Mean nearest-neighbour distance and Fermi velocity of crystals of space group P4/mmm

For 14 crystals of space group P4/mmm, mean nearest-neighbour distance and Fermi velocity were calculated with PBE, using VASP. The results are collected below.

| crystal | mean nearest-neighbour distance (Å) | mean Fermi velocity (×10⁵ m/s) |
|---|---|---|
| ZrTa | 2.92 | 4.12 |
| NaInSe | 2.83 | 6.32 |
| TiCdPd2 | 2.75 | 3.22 |
| AlW | 2.72 | 7.41 |
| Ti2AlRh | 2.72 | 2.82 |
| TiRh | 2.70 | 3.48 |
| Ta2FeRu | 2.68 | 3.69 |
| Al2RhMo | 2.66 | 5.40 |
| NiIr | 2.60 | 3.78 |
| PdRuSi2 | 2.58 | 5.10 |
| TiNbSi2 | 2.56 | 3.75 |
| Al2CoW | 2.53 | 3.95 |
| ZrHfB2 | 2.43 | 6.45 |
| TiCrC2 | 2.08 | 2.82 |

Across these crystals, the mean nearest-neighbour distance varies without a clear dependence on the Fermi velocity.